**Volume per atom, density and shear modulus of crystals that contain selenium**

The volume per atom, density and shear modulus tabulated here were calculated for 11 crystals that contain selenium. The calculations used SevenNet-l3i5 and were run in SevenNet 0.13.0.

```
crystal      structure  volume per atom (Å³)  density (g/cm³)  shear modulus (GPa)
Mg6SeSO4         P-3m1                12.915             3.44                 42.9
Cu2GeSe3            Cm                22.422             5.39                 15.2
Sn3PbSeS3         Imma                26.166             5.86                 22.4
Ni3Se2S           P3m1                16.980             5.97                 10.3
WSe3O12            R-3                10.621             5.99                106.1
Cd2Hg2SeS3          Cm                27.578             6.03                 14.3
GeSb2Te2Se2       R-3m                27.892             6.20                 12.3
Nd2Ti2SeO5      P4/mmm                14.522             6.21                 40.7
Zn2Hg3Se2S3        R3m                25.668             6.38                 16.0
ZnHg5Te3Se3         Cm                32.614             7.16                 11.4
Gd2SeS            R-3m                23.477             7.52                 31.0
```

Of the crystals listed, WSe3O12 has the highest shear modulus, at 106.1 GPa, and Ni3Se2S the lowest shear modulus, at 10.3 GPa. The volume per atom and the shear modulus broadly move in opposite directions: entries whose volume per atom is larger mostly have a shear modulus that is lower. One departure from the trend involves Sn3PbSeS3 and Ni3Se2S. The volume per atom is 26.166 Å³ for Sn3PbSeS3 and 16.980 Å³ for Ni3Se2S, whereas the shear modulus is 22.4 GPa and 10.3 GPa respectively, so the shear modulus of Sn3PbSeS3 is higher despite its larger volume per atom. Splitting the table, the 3 entries that contain oxygen average 63.2 GPa in shear modulus, compared with 16.6 GPa for the others.